Data on work function and mean nearest-neighbour distance for films that contain aluminium

The table lists work function and mean nearest-neighbour distance for 15 films that contain aluminium, calculated with PBEsol in VASP 6.6.1.

| crystal | crystal structure | film | work function (eV) | mean nearest-neighbour distance (Å) |
|---|---|---|---|---|
| ScAlN2(11-20) | R-3m | 4.5 Å | 3.701 | 2.0140 |
| Al2GaNi2(11-20) | P3m1 | 4.0 Å | 4.661 | 2.4029 |
| AlCuRu(110) | half-Heusler | 6.0 Å | 4.513 | 2.4139 |
| AlCo(110) | CsCl type | 10.0 Å | 4.958 | 2.4151 |
| AlGaSbP(11-20) | R3m | 6.2 Å | 5.028 | 2.4312 |
| AlFe(110) | CsCl type | 8.0 Å | 4.631 | 2.4742 |
| Al3Ni(11-20) | R-3m | 7.0 Å | 4.267 | 2.4763 |
| Al2CuIr(110) | Cmme | 4.3 Å | 4.739 | 2.4906 |
| TiAlCo(001) | – | 8 Å, Ti at the surface | 3.836 | 2.5064 |
| Al3Ir(010) | C2/m | 5.8 Å | 4.340 | 2.5247 |
| AlCu2Ag2(11-20) | R3m | 7.0 Å | 4.364 | 2.5298 |
| Al3Cu2Ir(100) | Cmmm | 6.3 Å | 4.654 | 2.5403 |
| AlAs(110) | rock salt | 13.0 Å | 4.758 | 2.5698 |
| Zr2AlPt(001) | – | 8 Å, Al at the surface | 4.250 | 2.7302 |
| AlInAu(001) | – | 9 Å, In at the surface | 3.970 | 2.7781 |

The mean nearest-neighbour distance is largest for AlInAu(001) (2.7781 Å) and smallest for ScAlN2(11-20) (2.0140 Å). No clear relation between work function and mean nearest-neighbour distance is seen in this table.